What follows is a table of 6 films with (10-11) faces. The mean nearest-neighbour distance and density of states near the Fermi level in it were calculated at the PBE level with Quantum ESPRESSO 7.5.

```
crystal           crystal structure                     film  mean nearest-neighbour distance (Å)  DOS within 0.2 eV of the Fermi level (states/eV per atom)
InSb(10-11)                       –  12 Å, Sb at the surface                               3.2421                                                       0.48
Mg(10-11)                         –  11 Å, Mg at the surface                               3.1406                                                       0.44
LiMg5(10-11)                      –  11 Å, Li at the surface                               3.1142                                                       0.45
Mg5Zn(10-11)                      –  11 Å, Zn at the surface                               2.9886                                                       0.48
Li2La3Ga4(10-11)                  –   9 Å, Li at the surface                               2.7941                                                       1.02
Cu3Pd2(10-11)                  R-3m                    9.3 Å                               2.5290                                                       0.75
```

The highest density of states near the Fermi level in the table belongs to Li2La3Ga4(10-11) (1.02 states/eV per atom). The lowest belongs to Mg(10-11) (0.44 states/eV per atom). As a rough rule, crystals with a larger mean nearest-neighbour distance here tend to have a lower density of states near the Fermi level, though not in every case. For InSb(10-11) and LiMg5(10-11), the mean nearest-neighbour distance is 3.2421 Å and 3.1142 Å, and the density of states near the Fermi level is 0.48 states/eV per atom and 0.45 states/eV per atom. Here the crystal with the larger mean nearest-neighbour distance has the higher density of states near the Fermi level, against the tendency. If you take the 3 entries that contain magnesium, their density of states near the Fermi level averages 0.46 states/eV per atom. For the others the average is 0.75 states/eV per atom.